The table lists distance to the site's neighbours and change in volume per atom for 11 point defects in crystals that contain oxygen. All values were calculated with PET-OMat-S in UPET 0.3.1.

```
crystal     crystal structure                      defect  mean distance to neighbours (Å)  change in volume (%)
ZnGa2O4                spinel   N-doped, cell of 28 atoms                             1.98                 0.721
GeO2                   rutile                      25% Se                             2.03                 6.118
MgZnO2                   P3m1  Cu-doped, cell of 36 atoms                             2.02                -0.178
SrTiO3       cubic perovskite   V-doped, cell of 40 atoms                             1.96                -0.344
Mg5ZnO6                  P2/m   N-doped, cell of 24 atoms                             2.15                 1.292
LiNbO3                    R3c  Ir-doped, cell of 40 atoms                             1.99                -1.163
ZnO               zinc blende                     6.25% N                             1.95                 0.037
Sc2O3                    C2/m   N-doped, cell of 30 atoms                             2.11                 0.750
SrO                 rock salt  Ba-doped, cell of 32 atoms                             2.70                 1.680
La2Si3N4O3            P-42_1m                     8.33% B                             1.63                -1.190
TiSiO4                     P2   N-doped, cell of 36 atoms                             1.83                -0.327
```

The largest change in volume per atom in the table is that of GeO2 with 25% Se, 6.118 %. The smallest is that of La2Si3N4O3 with 8.33% B, -1.190 %. The change in volume per atom and the distance to the site's neighbours mostly rise together. Where the change in volume per atom is larger, the distance to the site's neighbours is usually larger too. The tendency does not hold for every pair. For ZnO with 6.25% N, the change in volume per atom is larger than for Ir-doped LiNbO3 (0.037 % and -1.163 %), but the distance to the site's neighbours is smaller (1.95 Å and 1.99 Å). A further exception concerns N-doped ZnGa2O4 and Cu-doped MgZnO2. Of the two, N-doped ZnGa2O4 has the larger change in volume per atom: 0.721 % compared with -0.178 %. Yet the distance to the site's neighbours of N-doped ZnGa2O4 is smaller than that of Cu-doped MgZnO2: 1.98 Å compared with 2.02 Å.